Crystals of space group Amm2 that contain fluorine: band gap and formation energy

The table lists 8 crystals of space group Amm2 that contain fluorine together with their band gap and formation energy, as calculated with PBEsol in GPAW 26.7.0. Unlike the other columns, the mean atomic mass comes straight from the formula rather than from the calculations.

```json
[
  {"crystal": "NbSe2F", "band gap (eV)": 0.000, "formation energy (eV/atom)": -1.10, "mean atomic mass (u)": 67.5},
  {"crystal": "NbO2F", "band gap (eV)": 1.900, "formation energy (eV/atom)": -2.82, "mean atomic mass (u)": 36.0},
  {"crystal": "PSe2F", "band gap (eV)": 0.000, "formation energy (eV/atom)": -0.42, "mean atomic mass (u)": 52.0},
  {"crystal": "Mg3CdF8", "band gap (eV)": 4.755, "formation energy (eV/atom)": -3.15, "mean atomic mass (u)": 28.1},
  {"crystal": "Sr3CaHF7", "band gap (eV)": 4.837, "formation energy (eV/atom)": -3.51, "mean atomic mass (u)": 36.4},
  {"crystal": "Sr3MgHF7", "band gap (eV)": 4.103, "formation energy (eV/atom)": -3.33, "mean atomic mass (u)": 35.1},
  {"crystal": "NbTlF8", "band gap (eV)": 1.781, "formation energy (eV/atom)": -2.55, "mean atomic mass (u)": 44.9},
  {"crystal": "SnPbPF", "band gap (eV)": 0.000, "formation energy (eV/atom)": -0.61, "mean atomic mass (u)": 94.0}
]
```

As a rough rule here, the larger the band gap, the lower the formation energy. The trend does not hold for Mg3CdF8 compared with Sr3MgHF7. With 4.755 eV against 4.103 eV, Mg3CdF8 has the larger band gap, but its formation energy of −3.15 eV/atom is higher than that of Sr3MgHF7, which is −3.33 eV/atom. Not every crystal in this list is known to be makeable, and calculations like these cannot tell us. Some exist only on paper.